The table lists the work function and mean nearest-neighbour distance of 14 films with (101) faces. All values come from calculations with PBEsol in the unnamed code.

| crystal | crystal structure | film | work function (eV) | mean nearest-neighbour distance (Å) |
|---|---|---|---|---|
| Th2Al(101) | I4/mcm | 13.5 Å | 3.3 | 3.034 |
| HfTi3Pd2(101) | – | 12 Å, Hf at the surface | 3.3 | 2.699 |
| Zr4AgAu(101) | P4/mmm | 12.5 Å | 3.4 | 2.942 |
| Zr2Ni(101) | I4/mcm | 4.0 Å | 3.6 | 2.489 |
| Nb4Sn3(101) | I4/mmm | 10.6 Å | 3.8 | 2.799 |
| BaCo2As2(101) | I4/mmm | 7.3 Å | 3.8 | 2.450 |
| Ta2Si(101) | – | 10 Å, Si at the surface | 4.1 | 2.565 |
| Hf13Ta2Si10(101) | – | 8 Å, Ta at the surface | 4.1 | 2.583 |
| NiPdSn4(101) | P4/mmm | 3.7 Å | 4.2 | 2.653 |
| CoCuSn4(101) | P4/mmm | 10.8 Å | 4.3 | 2.641 |
| Cu2Ag3(101) | P4/nmm | 5.6 Å | 4.6 | 2.608 |
| AgAu(101) | P4/mmm | 14.1 Å | 4.9 | 2.850 |
| TiAu4(101) | I4/m | 10.1 Å | 5.1 | 2.734 |
| CoIrMo2(101) | – | 8 Å, Ir at the surface | 5.3 | 2.568 |

Knowing the work function of a crystal here says little about its mean nearest-neighbour distance.